We begin with a table of 9 crystals that contain mercury and their Debye temperature, longitudinal speed of sound and formation energy. The values come from calculations with PET-OMAD-S, carried out in UPET 0.3.1.

```
crystal        structure  elastic Debye temperature (K)  longitudinal speed of sound (km/s)  formation energy (eV/atom)
Cu2HgPbSeS3           Cm                         199.82                                3.64                       -0.22
ZnHgSnSe4            I-4                         179.53                                2.85                       -0.38
LiHg           CsCl type                         166.68                                2.45                       -0.43
Mg2ZnCd2HgTe6         P1                         161.40                                3.21                       -0.48
ZnCd2Hg2S5            Cm                         206.62                                3.82                       -0.48
Zn2Cd3HgSe6           Cm                         190.23                                3.56                       -0.52
Ca3CdHg2           P-3m1                         196.53                                3.12                       -0.54
BaSr2Hg3           P-3m1                         148.93                                2.51                       -0.56
ZnIn4HgS8          F-43m                         245.63                                4.36                       -0.58
```

Crystals with a higher Debye temperature tend to have a higher longitudinal speed of sound as well. We should not read too much into this tendency. For ZnHgSnSe4 the Debye temperature is 179.53 K and for Mg2ZnCd2HgTe6 it is 161.40 K, so ZnHgSnSe4 has the higher Debye temperature. Its longitudinal speed of sound, however, is lower, at 2.85 km/s against 3.21 km/s. The longitudinal speed of sound ranges from 2.45 km/s for LiHg to 4.36 km/s for ZnIn4HgS8.